The following values of the distance to the site's neighbours and change in volume per atom refer to 9 point defects in crystals that contain germanium and were obtained from PBEsol calculations performed with GPAW 26.7.0.

| crystal | crystal structure | defect | mean distance to neighbours (Å) | change in volume (%) |
|---|---|---|---|---|
| Ge7C | P3m1 | 14.3% Bi | 2.7340 | 10.919 |
| Si3Ge5 | P3m1 | 16.7% Sb | 2.6658 | 4.933 |
| Si5Ge3 | P-43m | 10% In | 2.5030 | 3.869 |
| GeC | zinc blende | 6.25% P | 2.2762 | 3.439 |
| Pt2SiGe | Pmc2_1 | 25% Sb, +1% biaxial strain in the (001) plane | 2.8111 | 3.390 |
| SiGe3 | C2/m | 4.17% Bi | 2.7014 | 2.857 |
| Si3Ge | Pm | In-doped, cell of 24 atoms | 2.5283 | 1.827 |
| SiGe7 | P3m1 | As-doped, cell of 32 atoms | 2.5227 | 1.207 |
| Si2Ge3Sn | P3m1 | In-doped, cell of 48 atoms | 2.5724 | -0.454 |

At the upper end of the change in volume per atom values stands Ge7C with 14.3% Bi, with 10.919 %. At the lower end stands In-doped Si2Ge3Sn, with -0.454 %. The values of the change in volume per atom and of the distance to the site's neighbours appear largely unrelated in the present selection.